Films that contain yttrium and their calculated ionisation energy and electron affinity

This table reports calculated ionisation energy and electron affinity for 8 films that contain yttrium. The calculations used PBE0@PBE in GPAW 26.7.0. Before these calculations, all structures were relaxed with PBE.

```
crystal          crystal structure                   film  ionisation energy (eV)  electron affinity (eV)
YNbO4(001)                    P2/c                  8.0 Å                     8.8                   2.530
LaLu2YO6(11-20)                  –  8 Å, Y at the surface                     6.1                   1.203
YAlO3(11-20)                  R-3c                  8.0 Å                     8.0                   1.795
YClO(100)                   P4/nmm                  9.8 Å                     7.5                   1.034
YF3(010)                      Pnma                 10.4 Å                    11.4                   1.127
YTeF(100)                   P4/nmm                 10.1 Å                     5.1                   2.664
Y2Si2O7(110)                  C2/m                  5.4 Å                     7.8                   1.698
LaYO3(010)                  P2_1/m                  7.6 Å                     5.9                   0.818
```

The electron affinity ranges from 0.818 eV for LaYO3(010) to 2.664 eV for YTeF(100). No clear relation between electron affinity and ionisation energy is apparent in this table.